The table lists the lattice parameter b, lattice parameter a and density of 8 crystals of space group P2/m that contain nitrogen. All values were calculated with PW91 in SIESTA 5.4.2.

| crystal | b (Å) | a (Å) | density (g/cm³) |
|---|---|---|---|
| TiTa2NbN4 | 3.101 | 5.360 | 11.0 |
| HfTi2NbN4 | 3.094 | 5.362 | 8.3 |
| TiNb2N3 | 3.095 | 5.372 | 7.3 |
| HfTa2NbN4 | 3.150 | 5.458 | 12.9 |
| ZrTa2NbN4 | 3.158 | 5.463 | 11.2 |
| Hf2TiN3 | 3.168 | 5.483 | 11.0 |
| Zr2TiN3 | 3.188 | 5.520 | 6.6 |
| ZrHfCN | 3.278 | 5.680 | 9.8 |

In most cases, where the lattice parameter b is larger, the lattice parameter a is larger. TiTa2NbN4 goes against this. Its lattice parameter b is larger than that of HfTi2NbN4 (3.101 Å against 3.094 Å). Yet its lattice parameter a is smaller (5.360 Å against 5.362 Å). Of all entries, ZrHfCN shows the largest lattice parameter a, 5.680 Å. At the other end is TiTa2NbN4, with 5.360 Å. PW91 tends to overestimate volumes slightly. As a result, densities are slightly underestimated. These results say nothing about whether each crystal can be made. Some of the crystals are only known on paper.